Values of maximum zone-centre phonon frequency without LO shift, minimum optical phonon frequency and volume per atom for 10 crystals of three elements follow. They were calculated with MACE-MPA-0 in MACE. The formula alone gives the mean atomic mass. It is not a calculated result.

```
crystal   structure  max. phonon at Γ, no LO shift (cm⁻¹)  min. optical phonon at Γ (cm⁻¹)  volume per atom (Å³)  mean atomic mass (u)
NaBiTe2    I4_1/amd                                129.40                            -59.9                 33.10                121.79
SrSn2As2       R-3m                                176.43                             56.0                 28.43                 94.98
KRu2S6        Fd-3m                                339.12                            -92.7                 22.25                 48.18
Mg2AgAu     Heusler                                227.24                             71.6                 18.10                 88.36
InCuAu         P3m1                                156.58                             48.7                 18.08                125.11
In2Ni2Au       P3m1                                203.55                             76.2                 17.50                108.80
InB2P3         Imm2                                485.96                             96.9                 15.30                 38.23
CoCuPt     P6_3/mmc                                225.85                            -54.0                 13.27                105.85
NbAl5Ni4     P4/mmm                                342.32                             86.3                 12.89                 46.26
TaSi4C5        Imm2                                708.72                            129.1                 11.30                 35.33
```

Crystals with a larger volume per atom mostly have a lower minimum optical phonon frequency. The trend does not hold for Mg2AgAu and CoCuPt. Mg2AgAu has the larger volume per atom, 18.10 Å³ against 13.27 Å³, but its minimum optical phonon frequency is higher, 71.6 cm⁻¹ against -54.0 cm⁻¹.

A negative phonon frequency in the table marks an imaginary mode, which means that the structure is not stable as given.